### Chromium-doped crystals with their computed change in volume per atom and distance to the site's neighbours

Listed are 12 chromium-doped crystals together with their change in volume per atom and distance to the site's neighbours. The numbers come from calculations with MACE-MPA-0+D3(BJ), run in MACE 0.3.16.

\begin{tabular}{lrrrr}
\hline
crystal & crystal structure & defect & change in volume (\%) & mean distance to neighbours (Å) \\
\hline
ZnTe & zinc blende & Cr-doped, cell of 32 atoms & 0.30 & 2.6799 \\
WMoSe2S2 & P-6m2 & Cr-doped, cell of 24 atoms & -0.15 & 2.3437 \\
MoS2 & P6\_3/mmc & Cr-doped, cell of 24 atoms & -0.34 & 2.3304 \\
HfZnF6 & Fm-3m & Cr-doped, cell of 32 atoms & 0.64 & 2.0351 \\
MgO & rock salt & Cr-doped, cell of 54 atoms & 0.49 & 2.1614 \\
Mo4SeS7 & Pm & Cr-doped, cell of 24 atoms & -0.25 & 2.3315 \\
W2Mo2Se3S5 & Cm & Cr-doped, cell of 24 atoms & -0.61 & 2.3531 \\
Cd2GeSn2O8 & C2/m & Cr-doped, cell of 26 atoms & -3.02 & 2.0055 \\
KLaO2 & R-3m & Cr-doped, cell of 28 atoms & -4.95 & 2.1715 \\
W2SeS3 & P3m1 & Cr-doped, cell of 24 atoms & -0.50 & 2.3348 \\
W2Mo2Se5S3 & P3m1 & Cr-doped, cell of 36 atoms & 0.02 & 2.3856 \\
WMoSe3S & P3m1 & Cr-doped, cell of 24 atoms & 0.03 & 2.4052 \\
\hline
\end{tabular}

The distance to the site's neighbours spans a range from 2.0055 Å for Cr-doped Cd2GeSn2O8 up to 2.6799 Å for Cr-doped ZnTe, which mark the smallest and largest values in the set. Within this table, the change in volume per atom and the distance to the site's neighbours look unrelated. For the 3 entries that contain oxygen, the distance to the site's neighbours averages 2.1128 Å. For all other entries the average is 2.3555 Å.